**Films with (11-20) faces: work function and density of states near the Fermi level**

In GPAW, with MS2, the work function and density of states near the Fermi level were calculated for 7 films with (11-20) faces, and the table reports the results. Relaxation of the crystal structures had been done beforehand with PBEsol.

| crystal | crystal structure | film | work function (eV) | DOS within 0.2 eV of the Fermi level (states/eV per atom) |
|---|---|---|---|---|
| Al4CoRu(11-20) | R-3m | 6.1 Å | 4.45 | 0.5 |
| Ta2AlC(11-20) | R-3m | 6.2 Å | 3.78 | 0.5 |
| Si3C(11-20) | R3m | 9.9 Å | 4.83 | 0.2 |
| Ni2AsP(11-20) | P-6m2 | 7.0 Å | 5.10 | 0.4 |
| In2AsP(11-20) | R-3m | 3.9 Å | 4.63 | 0.3 |
| TiO(11-20) | – | 8 Å, Ti at the surface | 3.96 | 0.7 |
| MnBi(11-20) | NiAs type | 8.4 Å | 4.20 | 0.4 |

Where the work function is larger, the density of states near the Fermi level is usually lower. The tendency does not hold for Ni2AsP(11-20) and In2AsP(11-20). Of the two, Ni2AsP(11-20) has the larger work function (5.10 eV against 4.63 eV), while its density of states near the Fermi level is higher: 0.4 states/eV per atom against 0.3 states/eV per atom. The largest work function in the table belongs to Ni2AsP(11-20) (5.10 eV), the smallest to Ta2AlC(11-20) (3.78 eV).